For 8 crystals of space group Pnma that contain oxygen, we calculated the band gap and mean nearest-neighbour distance with PBEsol, using VASP. The results are collected in the table below.

| crystal | band gap (eV) | mean nearest-neighbour distance (Å) |
|---|---|---|
| GaPbBO4 | 3.120 | 1.67 |
| LiHgPO4 | 1.569 | 1.73 |
| TaVO5 | 2.098 | 1.76 |
| LiNbO3 | 2.562 | 1.98 |
| LaMnO3 | 0.000 | 2.06 |
| Y2ZrO5 | 3.920 | 2.11 |
| ScBiO3 | 2.813 | 2.14 |
| BaCeO3 | 2.225 | 2.32 |

In this table, the band gap and the mean nearest-neighbour distance show no clear relation. Of all entries, Y2ZrO5 has the largest band gap (3.920 eV), while LaMnO3 has the smallest (0.000 eV).